# Mean nearest-neighbour distance and effective hole mass calculated for crystals of space group I4/mmm

Using SIESTA 5.4.2, we computed the mean nearest-neighbour distance and effective hole mass of 6 crystals of space group I4/mmm at the PBE level. The results are listed in the table.

| crystal | mean nearest-neighbour distance (Å) | hole mass (mₑ) |
|---|---|---|
| Sc2SeO2 | 2.297 | 0.49 |
| BaCu2S2 | 2.599 | 0.51 |
| Mg3Zn2O5 | 2.141 | 0.90 |
| Li2PdH4 | 1.820 | 1.23 |
| Li2PtH4 | 1.824 | 1.25 |
| Li2NiH4 | 1.695 | 2.15 |

Among the crystals considered, Li2NiH4 has the largest effective hole mass (2.15 mₑ), whereas Sc2SeO2 has the smallest effective hole mass (0.49 mₑ). In general, the effective hole mass decreases as the mean nearest-neighbour distance increases, so that a larger mean nearest-neighbour distance mostly goes with a smaller effective hole mass. For BaCu2S2 and Sc2SeO2 the trend is reversed: BaCu2S2 has the larger mean nearest-neighbour distance of the two (2.599 Å against 2.297 Å), while its effective hole mass is larger (0.51 mₑ against 0.49 mₑ). Averaged over the 3 crystals that contain hydrogen, the effective hole mass is 1.54 mₑ, against 0.63 mₑ for the others.